# Volume per atom, net spin moment per atom, formation energy and density: results for crystals that contain nickel

This table holds volume per atom, net spin moment per atom, formation energy and density for 6 crystals that contain nickel. The calculations used PBEsol as implemented in VASP 6.6.1.

| crystal | volume per atom (Å³) | net moment per atom (μB) | formation energy (eV/atom) | density (g/cm³) |
|---|---|---|---|---|
| NiAuPd2 (P3m1) | 14.321 | 0.3 | 0.069 | 13.58 |
| Fe2Ni2Pt (Cm) | 11.814 | 1.4 | -0.060 | 11.92 |
| MnNiAs2O6 (R3m) | 11.803 | 0.5 | -1.199 | 5.06 |
| Mn2Ni5Pt (P4/mmm) | 11.464 | 1.2 | -0.138 | 10.84 |
| Fe3CoNi6Pt2 (Pm) | 11.454 | 1.1 | -0.086 | 11.70 |
| FeNi2Si (Heusler) | 10.836 | 0.8 | -0.335 | 7.71 |

Ranking the crystals by density or by formation energy gives the same list. NiAuPd2 has the highest density, at 13.58 g/cm³. MnNiAs2O6 has the lowest density, at 5.06 g/cm³.